This table collects our r2SCAN results for the change in volume per atom, maximum gap near the Fermi level, distance to the site's neighbours and maximum atomic spin moment of 9 point defects in crystals that contain sulfur. We run all calculations in the unnamed plane-wave code.

| crystal | crystal structure | defect | change in volume (%) | max. gap near the Fermi level (eV) | mean distance to neighbours (Å) | max. spin moment of an atom (μB) |
|---|---|---|---|---|---|---|
| KYS2 | R-3m | P-doped, cell of 52 atoms | 0.36 | 2.14 | 2.832 | 0.448 |
| BaAl2Se2S2 | Cccm | 6.25% As | 0.08 | 2.54 | 2.456 | 0.415 |
| Lu4S5O | C2 | 20% As | 2.65 | 0.95 | 2.865 | 0.399 |
| CdAg2SiS4 | Pmn2_1 | As-doped, cell of 32 atoms | 0.60 | 0.59 | 2.314 | 0.290 |
| ZnS | wurtzite | Bi-doped, cell of 36 atoms | 3.14 | 1.84 | 2.758 | 0.272 |
| Cu2SiS3 | Cmc2_1 | Cd-doped, cell of 36 atoms | 2.54 | 0.55 | 2.526 | 0.205 |
| GeSnSeS3 | P1 | Cl-doped, cell of 36 atoms | 1.59 | 0.75 | 2.640 | 0.159 |
| AgCSN | C2/c | Bi-doped, cell of 32 atoms | 3.75 | 1.49 | 2.241 | 0.134 |
| BeAg2SiS4 | I-4 | Sb-doped, cell of 40 atoms | 2.72 | 1.24 | 2.505 | 0.131 |

We see change in volume per atom and maximum atomic spin moment move in opposite directions in most rows: a crystal with a larger change in volume per atom usually has a smaller maximum atomic spin moment. Lu4S5O with 20% As and Cl-doped GeSnSeS3 go against this tendency: Lu4S5O with 20% As has the larger change in volume per atom (2.65 % against 1.59 %), yet its maximum atomic spin moment is larger, 0.399 μB against 0.159 μB. Of all entries, Bi-doped AgCSN shows the largest change in volume per atom (3.75 %) and BaAl2Se2S2 with 6.25% As the smallest change in volume per atom (0.08 %).